Band gaps in a set of crystals that contain lutetium

The following table holds calculated values. It gives the band gaps for 9 crystals that contain lutetium. The calculations used optB88-vdW in VASP 6.6.1. Before these calculations, the structures were relaxed with another method. That method was PBEsol. Unlike the other columns, the mean atomic mass does not come from the calculations. It is read off the formula.

```
crystal    structure  mean atomic mass (u)  band gap (eV)
Lu2Pb2O7        C2/m                    80            1.1
Lu2C2O7         C2/m                    44            4.2
LuAgS2      I4_1/amd                    87            0.7
Lu2NbVO8         I-4                    52            2.7
LaLuO3          P3m1                    72            3.8
LuScSi2O7         C2                    35            4.8
Lu2Sn2O7        C2/m                    64            2.6
Lu2Si2O7        C2/m                    47            4.8
Lu2CuO4       I4/mmm                    68            0.0
```

In most cases, the crystal with the higher mean atomic mass has the smaller band gap. Lu2Pb2O7 and Lu2CuO4 go against this tendency. The mean atomic mass of Lu2Pb2O7 is higher, at 80 u against 68 u. Yet its band gap is larger, at 1.1 eV against 0.0 eV. Another counterexample involves LaLuO3 and Lu2Sn2O7. Of the two, LaLuO3 has the higher mean atomic mass: 72 u, while Lu2Sn2O7 has 64 u. Still, LaLuO3 has a band gap of 3.8 eV, which is larger than the 2.6 eV of Lu2Sn2O7.